This entry records change in volume per atom, density of states near the Fermi level and distance to the site's neighbours of 12 point defects in crystals that contain palladium. The values were calculated with r2SCAN, using VASP 6.6.1.

```
crystal	crystal structure	defect	change in volume (%)	DOS within 0.4 eV of the Fermi level (states/eV per atom)	mean distance to neighbours (Å)
SrPd5	P6/mmm	16.7% La	-0.100	0.788	3.340
CaPd2	cubic Laves	12.5% Na	-0.734	0.437	3.197
PdSi	P2_13	Sn-doped, cell of 32 atoms	2.261	0.355	2.905
Pd2Pt2GeSn	Pmmm	12.5% In	1.880	0.304	2.804
AuPd	R-3m	Cu-doped, cell of 32 atoms	-1.048	0.680	2.788
PdIr5	P-3m1	25% Pt	0.075	1.007	2.746
Zr2TiPdSi4	Pm	25% Ga	1.104	0.522	2.743
AlPd	CsCl type	Ge-doped, cell of 32 atoms	0.365	0.324	2.661
Ti5NiPd2Si8	Pm	10% Ta	0.304	0.430	2.618
LaPd2Sb2	P4/nmm	25% Ge	-3.722	0.438	2.567
InPd5P	P4/mmm	Se-doped, cell of 28 atoms	1.589	0.250	2.510
SrPd3O4	Pm-3n	F-doped, cell of 32 atoms	1.292	0.204	2.177
```

In density of states near the Fermi level, the table spanned 0.204 states/eV per atom (F-doped SrPd3O4) to 1.007 states/eV per atom (PdIr5 with 25% Pt). On the whole, a higher density of states near the Fermi level went with a smaller change in volume per atom in this table. Against this tendency, PdIr5 with 25% Pt had a higher density of states near the Fermi level than LaPd2Sb2 with 25% Ge (1.007 states/eV per atom and 0.438 states/eV per atom) but a larger change in volume per atom (0.075 % and -3.722 %). Sn-doped PdSi and F-doped SrPd3O4 were a further exception: Sn-doped PdSi had the higher density of states near the Fermi level (0.355 states/eV per atom against 0.204 states/eV per atom), yet its change in volume per atom was larger than that of F-doped SrPd3O4 (2.261 % against 1.292 %). With a density of states near the Fermi level of 0.437 states/eV per atom, CaPd2 with 12.5% Na was close to LaPd2Sb2 with 25% Ge at 0.438 states/eV per atom. In change in volume per atom, however, the two stood apart, at -0.734 % and -3.722 %.